Calculated density, minimum direct gap and mean nearest-neighbour distance of crystals that contain beryllium

We calculated the density, minimum direct gap and mean nearest-neighbour distance of 7 crystals that contain beryllium. The method was PBEsol+D3, and the program was GPAW 26.7.0. The results are in the table. We did not calculate the mean atomic mass. We read it off the chemical formula.

| crystal | density (g/cm³) | mean atomic mass (u) | minimum direct gap (eV) | mean nearest-neighbour distance (Å) |
|---|---|---|---|---|
| ZnBeSi2As4 (I-42m) | 4.55 | 53.8 | 0.60 | 2.274 |
| BeSe (wurtzite) | 4.38 | 44.0 | 4.02 | 2.210 |
| BeTe (zinc blende) | 5.23 | 68.3 | 3.59 | 2.416 |
| BeSe (zinc blende) | 4.39 | 44.0 | 4.39 | 2.211 |
| ZnBeSn2As4 (I-42m) | 5.54 | 76.4 | 0.32 | 2.357 |
| NaBeSb (P6_3/mmc) | 3.89 | 51.3 | 1.58 | 2.673 |
| BeSe (NiAs type) | 5.14 | 44.0 | 2.46 | 2.423 |

The largest minimum direct gap belonged to BeSe (zinc blende). It came to 4.39 eV. The smallest belonged to ZnBeSn2As4, at 0.32 eV. A higher mean atomic mass generally went with a smaller minimum direct gap. This was a tendency, not a strict rule. BeTe went against this. Its mean atomic mass was higher than that of NaBeSb (68.3 u against 51.3 u). Yet its minimum direct gap was larger: 3.59 eV against 1.58 eV.